**Density and mean nearest-neighbour distance of crystals of two elements**

This table covers 13 crystals of two elements. Its columns give the density and mean nearest-neighbour distance. The numbers come from PBEsol calculations run in VASP. The mean atomic mass was not computed by the program. It is simply worked out from the formula.

| crystal | structure | density (g/cm³) | mean atomic mass (u) | mean nearest-neighbour distance (Å) |
|---|---|---|---|---|
| Pd3As | I-4 | 10.95 | 99 | 2.48 |
| VCo3 | Cu3Au type | 9.10 | 57 | 2.45 |
| NiGe2 | CdI2 type | 7.65 | 68 | 2.40 |
| SiC3 | R3m | 3.30 | 16 | 1.64 |
| IrRu | WC type | 17.78 | 147 | 2.66 |
| Si4C | Imma | 2.53 | 25 | 2.16 |
| HfAl2 | I4/mmm | 7.35 | 77 | 2.82 |
| TiTa | Pmm2 | 11.08 | 114 | 2.69 |
| Co3Ni | Cu3Au type | 9.42 | 59 | 2.45 |
| AgMo | P4/nmm | 10.45 | 102 | 2.67 |
| Fe13Ni3 | P4/mmm | 8.48 | 56 | 2.43 |
| In2Ge | antifluorite | 6.46 | 101 | 2.93 |
| SrC2 | C2/m | 3.29 | 37 | 1.75 |

Which crystal has the largest mean nearest-neighbour distance? The answer is In2Ge, with 2.93 Å. The smallest mean nearest-neighbour distance is found for SiC3, with 1.64 Å. There is a tendency in the table. Crystals with a larger mean nearest-neighbour distance generally show a higher mean atomic mass. It holds for most crystals, but not necessarily for all. Here is one exception. The mean nearest-neighbour distance of HfAl2 is 2.82 Å, and that of IrRu is 2.66 Å. So HfAl2 has the larger mean nearest-neighbour distance. But the mean atomic mass of HfAl2 is lower: 77 u, compared with 147 u for IrRu.